**Crystals of space group Pmn2_1 that contain hydrogen: lattice parameter b and lattice parameter c**

The following values are calculated, not measured: lattice parameter b and lattice parameter c for 6 crystals of space group Pmn2_1 that contain hydrogen, obtained with PET-OMat-S in UPET 0.3.1.

| crystal | b (Å) | c (Å) |
|---|---|---|
| AlHO2 | 4.27 | 4.7770 |
| GaHO2 | 4.40 | 5.0053 |
| InHO2 | 4.65 | 5.3841 |
| CaPbH4 | 6.09 | 7.1357 |
| SrCaH4 | 6.13 | 7.0229 |
| BaCaH4 | 6.42 | 7.2848 |

As a rule, though not without exceptions, a larger lattice parameter c goes together with a larger lattice parameter b in this table. An exception is CaPbH4: its lattice parameter c (7.1357 Å) is larger than that of SrCaH4 (7.0229 Å), yet its lattice parameter b (6.09 Å) is smaller than that of SrCaH4 (6.13 Å). At the upper end of the lattice parameter c values is BaCaH4 with 7.2848 Å. At the lower end is AlHO2 with 4.7770 Å.